# Calculated formation energy, elastic constant C44 and volume per atom of crystals of space group P4/mmm

The table below lists the formation energy, elastic constant C44 and volume per atom of 9 crystals of space group P4/mmm, calculated with MACE-MPA-0 in MACE 0.3.16. The mean atomic mass given in the table is not a calculated quantity. It follows directly from the chemical formula.

```
crystal,formation energy (eV/atom),mean atomic mass (u),C44 (GPa),volume per atom (Å³)
GaAuTeSe,-0.180,118.3,19,23.2
TiCdTeO2,-1.518,64.0,15,18.0
LiAlAg2,-0.191,62.4,45,16.1
Sr2SnPbO6,-2.043,59.7,58,14.9
SrZrSeO2,-2.586,58.0,27,19.5
NaRu2BiO6,-1.158,53.0,39,12.4
La2Al8Fe,-0.303,50.0,60,19.7
TiNbN2,-1.350,42.2,64,10.3
YScAl2O6,-3.171,28.4,103,9.9
```

The data suggest an inverse tendency: where the mean atomic mass is higher, the elastic constant C44 is usually lower. An exception is LiAlAg2. Its mean atomic mass (62.4 u) is higher than that of SrZrSeO2 (58.0 u), yet its elastic constant C44, 45 GPa, is higher than the 27 GPa of SrZrSeO2. Of the crystals in the table, 3 contain aluminium. Their elastic constant C44 averages 69 GPa, against 37 GPa for the others.

It should be kept in mind that such calculations do not show whether every one of these crystals can be synthesised. Some are known only on paper.